Each row of the table belongs to one of 10 films that contain oxygen and shows its ionisation energy, band gap and electron affinity, as GPAW calculates them with PBE0@PBE. We use crystal structures that PBEsol relaxed beforehand.

| crystal | crystal structure | film | ionisation energy (eV) | band gap (eV) | electron affinity (eV) |
|---|---|---|---|---|---|
| SiGeN2O(100) | P2_1 | 9.6 Å | 8.1 | 5.06 | 3.08 |
| ZrO2(100) | P2_1/c | 5.1 Å | 8.9 | 5.90 | 2.99 |
| Ba2LaSbO6(010) | C2/m | 6.1 Å | 6.2 | 4.24 | 1.91 |
| AlHO2(010) | Pnma | 7.1 Å | 8.3 | 6.44 | 1.87 |
| Al2O3(11-20) | R-3c | 7.2 Å | 8.7 | 5.75 | 2.92 |
| Si2N2O(010) | Cmc2_1 | 5.5 Å | 7.7 | 4.82 | 2.85 |
| Hf3SiO8(100) | Cmmm | 9.9 Å | 8.1 | 4.46 | 3.62 |
| HfMoO5(100) | Pmn2_1 | 5.7 Å | 8.5 | 4.91 | 3.57 |
| GaPO4(100) | I-4 | 7.4 Å | 10.3 | 5.86 | 4.47 |
| MgO(110) | rock salt | 13.4 Å | 6.4 | 4.45 | 1.92 |

The band gap ranges from 4.24 eV for Ba2LaSbO6(010) to 6.44 eV for AlHO2(010). The band gap and the ionisation energy tend to rise together: a larger band gap usually comes with a higher ionisation energy. Compare AlHO2(010) with Al2O3(11-20): the band gap is 6.44 eV for AlHO2(010) and 5.75 eV for Al2O3(11-20), while the ionisation energy is 8.3 eV and 8.7 eV. So the crystal with the larger band gap here has the lower ionisation energy. Compare Hf3SiO8(100) and MgO(110): the band gap is 4.46 eV and 4.45 eV, nearly equal, while the ionisation energy is 8.1 eV and 6.4 eV.